Calculations with PET-OMat-S in UPET 0.3.1 were carried out for 18 crystals that contain indium, and the resulting longitudinal speed of sound, elastic constant C12 and transverse speed of sound are collected in the table.

\begin{tabular}{lrrrr}
\hline
crystal & structure & longitudinal speed of sound (km/s) & C12 (GPa) & transverse speed of sound (km/s) \\
\hline
In2GeTe & I-42d & 3.369 & 27.2 & 1.887 \\
InPd2Sb & P4/mmm & 3.520 & 87.2 & 1.169 \\
AlIn4Sb5 & R3m & 3.544 & 30.0 & 1.852 \\
In3Sb2P & P3m1 & 3.638 & 28.7 & 1.986 \\
InAs & Pa-3 & 3.666 & 29.4 & 2.040 \\
Al2GaIn3Sb6 & P3m1 & 3.740 & 28.3 & 2.062 \\
Ga7InSb8 & F-43m & 3.763 & 27.5 & 2.235 \\
AlIn2As3 & P-3m1 & 3.869 & 44.3 & 1.870 \\
In4SbAsP2 & P-4m2 & 4.002 & 19.9 & 2.216 \\
La3InN & Pm-3m & 4.210 & 35.2 & 2.467 \\
GaIn4As3P2 & R3m & 4.284 & 34.6 & 2.396 \\
ScInPd2 & Heusler & 4.310 & 109.1 & 1.921 \\
GaIn5N6 & P-6m2 & 5.414 & 124.4 & 2.834 \\
Y4InN5 & R-3m & 6.732 & 90.2 & 3.934 \\
ScInB2O6 & R-3 & 7.552 & 117.2 & 4.083 \\
ScAl2InN4 & P-42m & 7.622 & 119.3 & 4.122 \\
Al2GaInN4 & P-42m & 7.639 & 120.6 & 4.388 \\
ScAl2InN4 & P4/mmm & 8.559 & 50.5 & 5.093 \\
\hline
\end{tabular}

Where a crystal has a higher longitudinal speed of sound than another, its elastic constant C12 is in most cases higher as well. A counterexample is given by In4SbAsP2 and InPd2Sb. Although In4SbAsP2 has the higher longitudinal speed of sound (4.002 km/s against 3.520 km/s), a lower elastic constant C12 is obtained for it (19.9 GPa against 87.2 GPa).

In terms of elastic constant C12, GaIn5N6 comes out on top with 124.4 GPa, and In4SbAsP2 at the bottom with 19.9 GPa. GaIn4As3P2 and ScInPd2 have almost the same longitudinal speed of sound (4.284 km/s and 4.310 km/s), but clearly differ in elastic constant C12 (34.6 GPa and 109.1 GPa).